I ran rev-vdW-DF2 calculations in VASP for 7 films that contain tungsten. The table gives the resulting work function and density of states near the Fermi level for each of them. For the structures themselves I relied on a prior relaxation with r2SCAN.

\begin{tabular}{lrrrr}
\hline
crystal & crystal structure & film & work function (eV) & DOS within 0.2 eV of the Fermi level (states/eV per atom) \\
\hline
Ta3WMo2(101) & P4/mmm & 9.1 Å & 4.10 & 0.865 \\
W3Mo2(001) & C2/m & 10.0 Å & 4.12 & 0.699 \\
TiWSi2(100) & Pmn2\_1 & 7.9 Å & 4.57 & 0.760 \\
TaW2Mo2(100) & C2/m & 19.4 Å & 4.61 & 0.626 \\
Rh2WO6(001) & P4\_2/mnm & 18.0 Å & 4.66 & 0.440 \\
IrWO4(010) & Cmmm & 13.4 Å & 5.05 & 0.338 \\
RuWO4(100) & Cmmm & 13.5 Å & 5.93 & 0.604 \\
\hline
\end{tabular}

- The work function ranges from 4.10 eV for Ta3WMo2(101) up to 5.93 eV for RuWO4(100).
- Crystals with a larger work function mostly have a lower density of states near the Fermi level.
- There are exceptions, such as TiWSi2(100) and W3Mo2(001): TiWSi2(100) has the larger work function (4.57 eV against 4.12 eV), yet its density of states near the Fermi level is higher (0.760 states/eV per atom against 0.699 states/eV per atom).
- The 3 crystals that contain oxygen have a mean work function of 5.21 eV. For the others the mean is 4.35 eV.